**Crystals of space group Pmmn that contain nitrogen: calculated volume per atom and lattice parameter c**

For 6 crystals of space group Pmmn that contain nitrogen, the volume per atom and lattice parameter c given below were obtained from PBEsol calculations performed with the unnamed code.

\begin{tabular}{lrr}
\hline
crystal & volume per atom (Å³) & c (Å) \\
\hline
YScN2 & 12.75 & 6.6045 \\
ScInN2 & 11.85 & 6.4019 \\
ScZrN2 & 11.45 & 6.3726 \\
ScGaN2 & 10.30 & 6.0402 \\
ScAlN2 & 9.79 & 5.9885 \\
Ti2CN & 9.58 & 6.0180 \\
\hline
\end{tabular}

The largest lattice parameter c in the table is that of YScN2, at 6.6045 Å, whereas ScAlN2, at 5.9885 Å, has the smallest. For most of the crystals, a larger volume per atom goes together with a larger lattice parameter c. Not all crystals follow this pattern. The volume per atom is larger for ScAlN2 (9.79 Å³) than for Ti2CN (9.58 Å³), whereas the lattice parameter c of ScAlN2 (5.9885 Å) is smaller than that of Ti2CN (6.0180 Å). Along the series ScAlN2 5.9885 Å, ScGaN2 6.0402 Å, ScInN2 6.4019 Å, in which a single element is replaced by its heavier congener, the lattice parameter c rises monotonically.